### Computed net spin moment per atom and density of states near the Fermi level across crystals of two elements

For 6 crystals of two elements, the table gives the net spin moment per atom and density of states near the Fermi level. These are calculated values, obtained with r2SCAN+rVV10 in VASP. The geometries used here come from an earlier relaxation with LDA, not with the method that produced the tabulated values. The mean atomic mass column is derived from the formula and is not a computed property.

| crystal | net moment per atom (μB) | DOS within 0.2 eV of the Fermi level (states/eV per atom) | mean atomic mass (u) |
|---|---|---|---|
| Fe2Pd3 (R-3m) | 1.368 | 0.729 | 86.19 |
| NiPd (R-3m) | 0.585 | 0.651 | 82.56 |
| CrSb (NiAs type) | 1.440 | 0.409 | 86.88 |
| FeNi3 (Cu3Au type) | 1.297 | 0.575 | 57.98 |
| CoPd (R-3m) | 1.138 | 0.961 | 82.68 |
| Fe2Ni3 (R-3m) | 1.452 | 0.927 | 57.55 |

The largest net spin moment per atom in the table belongs to Fe2Ni3, at 1.452 μB. At the other end, NiPd has the smallest net spin moment per atom, at 0.585 μB. Within this table, the density of states near the Fermi level and the net spin moment per atom look unrelated. Among these crystals, 3 contain palladium. Their mean net spin moment per atom is 1.030 μB, while the rest have a mean net spin moment per atom of 1.396 μB.